Calculated band gap and maximum atomic spin moment of crystals that contain manganese

We calculated the band gap and maximum atomic spin moment for 6 crystals that contain manganese with LAK in VASP. The results are given in the table. The structures used here had first been relaxed with a different method, PBEsol. Only the mean atomic mass was independent of the calculations, being fixed by the formula of each crystal.

| crystal | structure | band gap (eV) | mean atomic mass (u) | max. spin moment of an atom (μB) |
|---|---|---|---|---|
| MnCdTe2 | R3m | 1.08 | 106 | 4.404 |
| MnHgTe2 | R3m | 0.23 | 128 | 4.387 |
| MnZnTe2 | R3m | 0.77 | 94 | 4.386 |
| CaMnPb | P4/nmm | 0.00 | 101 | 4.120 |
| LaMg2Mn | P4/mmm | 0.00 | 61 | 4.055 |
| MnFe2Ni6Pt3 | Pmm2 | 0.00 | 92 | 3.838 |

Crystals with a larger maximum atomic spin moment mostly had a larger band gap as well, though the tendency was not strict. For MnHgTe2 compared with MnZnTe2, the tendency was reversed. The maximum atomic spin moment was 4.387 μB against 4.386 μB, while the band gap was 0.23 eV against 0.77 eV, so MnHgTe2 had the larger maximum atomic spin moment and still the smaller band gap.